I ran PBE calculations in Quantum ESPRESSO on 7 crystals that contain aluminium, and the table below collects their band gap, elastic constant C44 and volume per atom.

| crystal | structure | band gap (eV) | C44 (GPa) | volume per atom (Å³) |
|---|---|---|---|---|
| Al4As3P | P-43m | 1.387 | 53 | 22.797 |
| Al3GaP4 | P-43m | 1.668 | 62 | 20.859 |
| ScAl3 | Cu3Au type | 0.000 | 70 | 17.275 |
| AlIn3N4 | P3m1 | 0.177 | 52 | 14.613 |
| Al2NiRh | P4/mmm | 0.000 | 112 | 12.871 |
| AlInO3 | cubic perovskite | 0.000 | 97 | 10.279 |
| AlBN2 | P-4m2 | 3.079 | 208 | 8.188 |

The volume per atom and the elastic constant C44 tend to move in opposite directions in this table. I note an exception in Al3GaP4 and AlIn3N4. The volume per atom is 20.859 Å³ for Al3GaP4 and 14.613 Å³ for AlIn3N4, and the elastic constant C44 is 62 GPa and 52 GPa, so the elastic constant C44 of Al3GaP4 is higher. The elastic constant C44 is highest for AlBN2 and lowest for AlIn3N4, at 208 GPa and 52 GPa respectively.